# Sheets that contain sulfur: work function and density of states near the Fermi level

Here we look at 7 sheets that contain sulfur. Their work function and density of states near the Fermi level were calculated with r2SCAN+rVV10 in VASP 6.6.1 and are given in the table. We took the crystal structures as relaxed beforehand with PBE+D3(BJ).

| crystal | form | work function (eV) | DOS within 0.2 eV of the Fermi level (states/eV per atom) |
|---|---|---|---|
| TaS2 | single layer | 5.1 | 0.47 |
| MoSnS4 | single layer | 6.1 | 0.34 |
| Zr2Sn2Se7S | 2 layers | 6.1 | 0.13 |
| ReMoS4 | single layer | 4.6 | 0.48 |
| NbW2S6 | 2 layers | 6.0 | 0.35 |
| ReWS4 | single layer | 4.5 | 0.46 |
| TiTaTe2S2 | single layer | 4.8 | 0.56 |

As a rule of thumb for this table, the density of states near the Fermi level is lower in crystals whose work function is larger. Not every pair fits. TiTaTe2S2 has a work function of 4.8 eV and ReWS4 one of 4.5 eV, so the work function of TiTaTe2S2 is larger, but the density of states near the Fermi level of TiTaTe2S2 is higher: 0.56 states/eV per atom, compared with 0.46 states/eV per atom for ReWS4.